Computed formation energy and mean nearest-neighbour distance of crystals of three elements

The table below lists the formation energy and mean nearest-neighbour distance of 7 crystals of three elements, all calculated with PET-OMat-S in UPET.

```
crystal,structure,formation energy (eV/atom),mean nearest-neighbour distance (Å)
Hf6C5N,C2/m,-1.19,2.3100
MgCd4Se5,R3m,-0.75,2.6591
BaNi2As2,I4/mmm,-0.64,2.5830
ZrSiGe,C2/c,-0.55,2.7029
NiIrSi,P6_3/mmc,-0.45,2.4091
K4ZnP2,C222_1,-0.39,2.8757
CsYAg8,C2/m,0.03,2.9140
```

- The formation energy ranged from -1.19 eV/atom for Hf6C5N to 0.03 eV/atom for CsYAg8, so these two crystals had the lowest and the highest formation energy in the set.
- The mean nearest-neighbour distance and the formation energy mostly rose together: crystals with a larger mean nearest-neighbour distance generally showed a higher formation energy.
- MgCd4Se5 did not follow this tendency. Its mean nearest-neighbour distance was larger than that of NiIrSi (2.6591 Å against 2.4091 Å), yet its formation energy was lower, at -0.75 eV/atom against -0.45 eV/atom.